## Films that contain zinc, calculated mean nearest-neighbour distance, surface energy and work function

The mean nearest-neighbour distance, surface energy and work function below were calculated for 13 films that contain zinc with PBE, using VASP.

```
crystal          crystal structure    film  mean nearest-neighbour distance (Å)  surface energy (J/m²)  work function (eV)
ZnBe3O4(010)                  Amm2  10.2 Å                               1.6270                  3.240                4.59
MgZnO2(010)                   Cmmm  11.8 Å                               1.9336                  3.047                5.06
ZnIr2B2(101)                I4/mmm   8.7 Å                               2.1982                  2.112                4.53
ZnAl3FeNi3(110)               P4mm   8.3 Å                               2.4613                  1.677                4.72
ZnNi(110)                   P4/mmm   7.7 Å                               2.4891                  1.596                4.47
ZrHfZn2(110)                  P4mm   6.5 Å                               2.7812                  1.510                3.78
ScZn3(0001)               P6_3/mmc   4.4 Å                               2.7046                  1.080                4.18
ZnGeN2(10-10)                 R-3m   5.2 Å                               1.9349                  1.038                5.28
GdZn(110)                CsCl type   5.1 Å                               3.0172                  0.966                3.29
ZnAl3(111)              Cu3Au type   7.0 Å                               2.8365                  0.696                4.06
ZnPtSn2(11-20)               P-3m1   4.4 Å                               2.6443                  0.659                4.08
Zn2As3I(001)                  C2/c  11.6 Å                               2.5129                  0.645                4.74
ZnCuS4(001)                 P2_1/c  11.9 Å                               2.1852                  0.178                5.17
```

By and large, the crystals with the larger work function are those with the smaller mean nearest-neighbour distance. Zn2As3I(001) and ZnIr2B2(101) break the pattern. The work function of Zn2As3I(001) is larger (4.74 eV against 4.53 eV), but its mean nearest-neighbour distance is larger (2.5129 Å against 2.1982 Å).